Calculated maximum gap near the Fermi level, maximum shift of a host atom and outward shift of the neighbours for point defects in crystals that contain molybdenum

We take 11 point defects in crystals that contain molybdenum and compare their maximum gap near the Fermi level, maximum shift of a host atom and outward shift of the neighbours, calculated with GFN1-xTB using tblite.

```
crystal     crystal structure                                                            defect  max. gap near the Fermi level (eV)  max. shift of a host atom (Å)  mean outward shift of neighbours (Å)
W3MoS8                   Imm2                         W vacancy (site 2 of 2), cell of 23 atoms                               0.339                          0.352                                   0.0
WMo3Se8                 P-6m2                        Se vacancy (site 3 of 4), cell of 35 atoms                               0.431                          0.256                                  -0.2
W2Mo2TeSe7                 Pm                        Se vacancy (site 7 of 7), cell of 23 atoms                               0.244                          0.242                                  -0.2
WMo3Se6S2                P3m1                        Se vacancy (site 4 of 6), cell of 35 atoms                               0.548                          0.235                                  -0.2
W2MoSe2S4                   –  Se-on-W antisite (next to 4 S and 2 Se), sheet, cell of 27 atoms                               0.833                          0.217                                   0.0
MoS2                        –                         S-on-Mo antisite, sheet, cell of 36 atoms                               0.880                          0.093                                   0.0
WMoSe2S2                   Cm         W-on-Mo antisite (next to 5 S and 1 Se), cell of 24 atoms                               0.979                          0.044                                   0.0
W3MoSe7S                 P3m1                  S-on-Se antisite (site 7 of 7), cell of 36 atoms                               1.217                          0.036                                   0.0
WMoS4                   P-3m1                                W-on-Mo antisite, cell of 48 atoms                               0.716                          0.032                                   0.0
W3MoSe8                  Pmm2                  Mo-on-W antisite (site 1 of 3), cell of 24 atoms                               1.207                          0.029                                   0.0
W3MoSe2S6                P3m1                  Mo-on-W antisite (site 1 of 3), cell of 36 atoms                               0.787                          0.025                                   0.0
```

The largest maximum gap near the Fermi level belongs to the S-on-Se antisite in W3MoSe7S, at 1.217 eV, and the smallest maximum gap near the Fermi level to the Se vacancy in W2Mo2TeSe7, at 0.244 eV. Crystals with a larger maximum gap near the Fermi level tend to have a smaller maximum shift of a host atom, though not in every case. Take the S-on-Mo antisite in MoS2 and the W-on-Mo antisite in WMoS4: the maximum gap near the Fermi level is larger for the S-on-Mo antisite in MoS2 (0.880 eV against 0.716 eV), but the maximum shift of a host atom is larger (0.093 Å against 0.032 Å).